### Crystals that contain indium: transverse speed of sound, longitudinal speed of sound, Poisson's ratio and elastic constant C13

The table below lists transverse speed of sound, longitudinal speed of sound, Poisson's ratio and elastic constant C13 for 8 crystals that contain indium. All values were calculated with PET-OMat-S+D3(BJ) in UPET.

<table>
<tr><th>crystal</th><th>structure</th><th>transverse speed of sound (km/s)</th><th>longitudinal speed of sound (km/s)</th><th>Poisson's ratio</th><th>C13 (GPa)</th></tr>
<tr><td>YInN2</td><td>I4_1/amd</td><td>3.7</td><td>6.443</td><td>0.25</td><td>119</td></tr>
<tr><td>Ga3In2N5</td><td>R3m</td><td>3.5</td><td>6.287</td><td>0.27</td><td>76</td></tr>
<tr><td>InBSbP</td><td>P3m1</td><td>2.8</td><td>4.859</td><td>0.26</td><td>33</td></tr>
<tr><td>AlGa4InAs6</td><td>R3</td><td>2.7</td><td>4.692</td><td>0.26</td><td>29</td></tr>
<tr><td>In2AsP</td><td>R3m</td><td>2.3</td><td>4.311</td><td>0.29</td><td>33</td></tr>
<tr><td>LiInS2</td><td>I-42d</td><td>2.2</td><td>4.302</td><td>0.32</td><td>37</td></tr>
<tr><td>In2AsP</td><td>P3m1</td><td>2.3</td><td>4.276</td><td>0.29</td><td>30</td></tr>
<tr><td>InF3</td><td>R-3c</td><td>2.1</td><td>3.336</td><td>0.16</td><td>25</td></tr>
</table>

YInN2 comes out with the highest elastic constant C13, 119 GPa. At the other end is InF3, with 25 GPa. Crystals with a higher elastic constant C13 mostly have a higher longitudinal speed of sound as well. It is a tendency, not a strict rule. Against this, LiInS2 has a higher elastic constant C13 than AlGa4InAs6 (37 GPa against 29 GPa). Its longitudinal speed of sound, 4.302 km/s, is lower than that of AlGa4InAs6, 4.692 km/s.